Table of mean nearest-neighbour distance and surface energy for films with (100) faces that contain germanium

What follows are calculated mean nearest-neighbour distance and surface energy for 14 films with (100) faces that contain germanium. I did the calculations in MACE at the MACE-MPA-0 level.

| crystal | crystal structure | film | mean nearest-neighbour distance (Å) | surface energy (J/m²) |
|---|---|---|---|---|
| Sc2GeTe4(100) | I-4m2 | 5.9 Å | 2.7868 | 0.1 |
| SiGeO4(100) | P-42_1m | 4.4 Å | 1.6790 | 0.3 |
| LaRhGe3(100) | I4mm | 8.9 Å | 2.6079 | 0.9 |
| Si2GeSnC2(100) | I-4m2 | 6.9 Å | 2.0072 | 1.1 |
| Pd2SiGe(100) | Pmn2_1 | 7.0 Å | 2.4469 | 1.2 |
| CeNi2Ge2(100) | I4/mmm | 4.1 Å | 2.4336 | 1.2 |
| TiNiSiGe(100) | Pmn2_1 | 5.8 Å | 2.4346 | 1.3 |
| ZrTiSi2Ge2(100) | C2 | 6.6 Å | 2.6224 | 1.5 |
| TaWSi2Ge2(100) | C2/m | 4.1 Å | 2.5497 | 1.5 |
| Hf2Si3Ge(100) | C2 | 6.6 Å | 2.6589 | 1.6 |
| RhGe(100) | Pnma | 8.5 Å | 2.4672 | 1.6 |
| CoGe(100) | C2/m | 5.8 Å | 2.3697 | 1.7 |
| TiNbSi2Ge2(100) | C2 | 6.5 Å | 2.5958 | 1.7 |
| ZrGe(100) | Pnma | 14.2 Å | 2.6751 | 1.9 |

I can't find any clear relation between mean nearest-neighbour distance and surface energy in this table. LaRhGe3(100) and TiNbSi2Ge2(100) have nearly the same mean nearest-neighbour distance (2.6079 Å and 2.5958 Å), but their surface energies differ clearly: 0.9 J/m² and 1.7 J/m².